The mean nearest-neighbour distance and surface energy of films with (001) faces that contain copper

Below are calculated values for 9 films with (001) faces that contain copper. The table gives the mean nearest-neighbour distance and surface energy, computed with MEAM in LAMMPS.

| crystal | crystal structure | film | mean nearest-neighbour distance (Å) | surface energy (J/m²) |
|---|---|---|---|---|
| Ni2Cu3(001) | C2/m | 4.0 Å | 2.4060 | 1.798 |
| CoCu3(001) | Cmcm | 3.5 Å | 2.4298 | 1.459 |
| NiCu(001) | C2/m | 7.7 Å | 2.4713 | 1.738 |
| CoCu2(001) | I4/mmm | 11.2 Å | 2.5005 | 1.394 |
| NiCu6(001) | C2/m | 7.6 Å | 2.5015 | 1.441 |
| NiCu2(001) | I4/mmm | 10.6 Å | 2.5065 | 1.394 |
| Cu(001) | fcc | 5.4 Å | 2.5151 | 1.366 |
| CoCu5(001) | P2/m | 18.5 Å | 2.5269 | 1.195 |
| Cu4Pt(001) | Immm | 13.2 Å | 2.5270 | 1.370 |

At the top of the range in mean nearest-neighbour distance is Cu4Pt(001), with 2.5270 Å. At the bottom is Ni2Cu3(001), with 2.4060 Å. The mean nearest-neighbour distance and the surface energy tend to move in opposite directions. A larger mean nearest-neighbour distance usually comes with a lower surface energy. An exception to the trend: NiCu(001) has a larger mean nearest-neighbour distance than CoCu3(001) (2.4713 Å against 2.4298 Å), but a higher surface energy (1.738 J/m² against 1.459 J/m²).